# Computed mean nearest-neighbour distance, elastic constant C13, elastic constant C44 and Poisson's ratio across crystals of space group P3m1 that contain selenium

For this screening we calculated the mean nearest-neighbour distance, elastic constant C13, elastic constant C44 and Poisson's ratio of 8 crystals of space group P3m1 that contain selenium using MACE-MPA-0 as implemented in MACE 0.3.16, and the results are collected in the table.

| crystal | mean nearest-neighbour distance (Å) | C13 (GPa) | C44 (GPa) | Poisson's ratio |
|---|---|---|---|---|
| Hg6TeSe2S3 | 2.654 | 27 | 12 | 0.3522 |
| MgHgSe2 | 2.639 | 28 | 14 | 0.3418 |
| ZnHgTeSe | 2.659 | 27 | 14 | 0.3403 |
| Hg4Te2SeS | 2.740 | 24 | 12 | 0.3386 |
| Hg3Te2Se | 2.802 | 23 | 12 | 0.3336 |
| Zn5CdSeS5 | 2.383 | 37 | 22 | 0.3128 |
| Zn6TeSe4S | 2.472 | 32 | 20 | 0.3105 |
| Zn8Se3S5 | 2.386 | 36 | 25 | 0.3014 |

On the whole, the mean nearest-neighbour distance and the elastic constant C13 run against each other: where the mean nearest-neighbour distance is larger, the elastic constant C13 tends to be lower. The largest mean nearest-neighbour distance belongs to Hg3Te2Se and the smallest mean nearest-neighbour distance to Zn5CdSeS5, with 2.802 Å and 2.383 Å respectively.